### Films that contain mercury: surface energy, mean nearest-neighbour distance, ionisation energy and band gap

Calculations with PBEsol in Quantum ESPRESSO gave the surface energy, mean nearest-neighbour distance, ionisation energy and band gap shown here for 19 films that contain mercury.

```
crystal            crystal structure    film  surface energy (J/m²)  mean nearest-neighbour distance (Å)  ionisation energy (eV)  band gap (eV)
Zn3Hg2SeS4(11-20)                R3m   5.9 Å                  0.339                               2.3224                     6.0           1.80
CdHgS2(11-20)                   P3m1   8.3 Å                  0.289                               2.4758                     5.9           1.33
HgCdSe2(11-20)                  P3m1   8.7 Å                  0.226                               2.5916                     5.6           1.07
Hg2AsI(11-20)                    R3m   6.8 Å                  0.102                               2.5852                     5.5           1.61
HgS(110)                 zinc blende   6.2 Å                  0.275                               2.4870                     5.5           0.81
ZnCdHgSe3(11-20)                P3m1  10.5 Å                  0.264                               2.5131                     5.5           0.94
Hg5SeS4(100)                   I-4m2   6.3 Å                  0.263                               2.5055                     5.4           0.72
Hg2SeS(110)                   Pmc2_1  11.0 Å                  0.177                               2.5188                     5.4           0.40
Cd3HgTe4(010)                     Cm   6.9 Å                  0.226                               2.7680                     5.4           1.59
HgSe(10-10)                   P3_121   6.1 Å                  0.338                               2.5217                     5.3           0.75
MgHg2Te2S(100)                  Imm2   4.5 Å                  0.248                               2.5856                     5.3           1.02
Cd3HgTe3Se(11-20)                R3m   6.8 Å                  0.262                               2.7152                     5.2           1.25
Hg3Te2S(11-20)                  P3m1   4.5 Å                  0.112                               2.6145                     5.2           1.25
ZnBeHgTe3(010)                    Cm   8.5 Å                  0.280                               2.4980                     5.1           1.56
Cd2Hg3Te3Se2(100)               Imm2   4.5 Å                  0.180                               2.6546                     5.1           1.34
Hg5Te3Se2(11-20)                 R3m   4.5 Å                  0.132                               2.6553                     5.1           1.19
Cd3Hg2Te5(100)                 I-4m2   9.2 Å                  0.223                               2.7724                     5.1           0.93
CdHg4Te5(11-20)                  R3m   4.6 Å                  0.161                               2.7490                     5.1           1.39
KHgSb(11-20)                P6_3/mmc   4.8 Å                  0.385                               2.8983                     3.5           0.95
```

Sorting the entries by band gap does not bring the surface energy into any clear order. For the 3 entries that contain zinc, the mean band gap is 1.43 eV, compared with 1.10 eV for all other entries.